## Table of density, mean nearest-neighbour distance and formation energy, crystals that contain nitrogen

Calculated density, mean nearest-neighbour distance and formation energy for 17 crystals that contain nitrogen follow. Method: PBE, program: Quantum ESPRESSO 7.5. Atomic masses were taken from the formulas. They are not calculation output. Whether all of these crystals can be made is not settled by calculations of this kind. Some are known only on paper.

```
crystal     structure  mean atomic mass (u)  density (g/cm³)  mean nearest-neighbour distance (Å)  formation energy (eV/atom)
Sc2Al3GaN6       C2/m                  27.1            4.567                               2.1014                     -1.1035
Ti8Al2C3N3       P3m1                  32.2            4.549                               2.1987                     -1.1629
Zr2SiN4            Cc                  38.1            5.213                               1.8891                     -1.2723
Ti2NbN2           R3m                  43.3            6.179                               2.1259                     -1.3472
Y2ScGaN4           Cm                  43.6            5.569                               2.1919                     -1.2436
Sc2GaIn3N6       P4mm                  49.0            6.761                               2.2104                     -0.4220
Y6ScInN8         P2/m                  50.3            5.918                               2.3955                     -1.4732
Al3In5P4N4       P3m1                  52.2            4.605                               2.2186                     -0.1534
Nb2CN            Imma                  53.0            7.956                               2.1950                     -0.8206
Ga3InAsN3        Amm2                  55.1            5.928                               2.0538                     -0.1257
Ga3CoN            R3m                  56.4            6.807                               1.9491                      0.2289
GaIn2N3         P-3m1                  56.9            7.952                               2.2590                      0.2563
AlIn2As2N        Imm2                  70.1            5.316                               2.3528                     -0.1400
ZrHf2MoN4        P4mm                  75.0           10.849                               2.2002                     -1.3268
Zr3Hf4C3N4       I4mm                  77.1           10.433                               2.2878                     -1.4553
Ta2NbN3         P-62c                  82.8           11.922                               2.0876                     -1.1907
Pt2NCl           P4_2                 109.9            8.796                               2.0037                      0.3801
```

At the top of the density range is Ta2NbN3 with 11.922 g/cm³. At the bottom is Ti8Al2C3N3 with 4.549 g/cm³. Crystals with a higher mean atomic mass mostly have a higher density as well. An exception: AlIn2As2N has a higher mean atomic mass than Sc2GaIn3N6 (70.1 u, 49.0 u), while its density of 5.316 g/cm³ is lower than the 6.761 g/cm³ of Sc2GaIn3N6. The lower density of AlIn2As2N comes from more room per atom, not lighter atoms. Volume per atom is 21.9 Å³ for AlIn2As2N and 12.0 Å³ for Sc2GaIn3N6. Since density is mean atomic mass divided by volume per atom, this outweighs the heavier atoms of AlIn2As2N. Al3In5P4N4 and Nb2CN have nearly the same mean atomic mass (52.2 u, 53.0 u) but clearly different density (4.605 g/cm³, 7.956 g/cm³). Averaged over the 4 crystals that contain aluminium, density is 4.759 g/cm³. Over the remaining crystals it is 7.714 g/cm³.